Calculated values of effective electron mass and band gap for 6 crystals that contain silicon follow. Method: revTPSS, program: VASP. All geometries come from a prior relaxation with PBE. Mean atomic mass comes from the formula, not from the calculations.

```
crystal            electron mass (mₑ)  mean atomic mass (u)  band gap (eV)
Sc2SiGeO7 (Cm)                    2.3                    28            4.6
Si3GeO8 (Cmmm)                    0.4                    24            3.8
Si4GeSn2CO16 (C2)                 0.7                    29            3.3
Si3CO8 (Cmmm)                     0.5                    19            2.1
Mg2SiSnAs4 (C2)                   0.1                    62            1.1
Si9Ge5 (Cm)                       0.2                    44            0.5
```

The band gap and the effective electron mass tend to increase together across the table. The trend breaks for Si3GeO8 and Si4GeSn2CO16. Although the band gap of Si3GeO8 is larger, at 3.8 eV against 3.3 eV, its effective electron mass of 0.4 mₑ is smaller than the 0.7 mₑ of Si4GeSn2CO16. The band gap ranges from 0.5 eV for Si9Ge5 to 4.6 eV for Sc2SiGeO7.